## The band gap and volume per atom of crystals of space group P4/mbm that contain silicon

This table gives the band gap and volume per atom for 8 crystals of space group P4/mbm that contain silicon. The values come from calculations with PBEsol, done in GPAW 26.7.0. The mean atomic mass in the table was not calculated. It is taken from the formula.

| crystal | band gap (eV) | mean atomic mass (u) | volume per atom (Å³) |
|---|---|---|---|
| Hf3Si2 | 0.00 | 118.33 | 17.662 |
| K3SiBr7 | 1.77 | 64.06 | 31.859 |
| K3SiCl7 | 3.23 | 35.78 | 26.381 |
| Rb3SiH7 | 2.58 | 26.50 | 15.194 |
| K3SiF7 | 6.13 | 25.31 | 14.723 |
| Li3Si2 | 0.00 | 15.40 | 15.521 |
| K3SiH7 | 2.90 | 13.86 | 13.464 |
| Na3SiH7 | 2.19 | 9.46 | 10.156 |

Most crystals with a larger volume per atom also have a higher mean atomic mass. The rule is not strict. K3SiBr7 and Hf3Si2 go against this tendency. The volume per atom of K3SiBr7 is larger, 31.859 Å³ against 17.662 Å³. Yet its mean atomic mass is lower, 64.06 u against 118.33 u.

The band gaps here come from PBEsol. Such values are usually smaller than measured ones.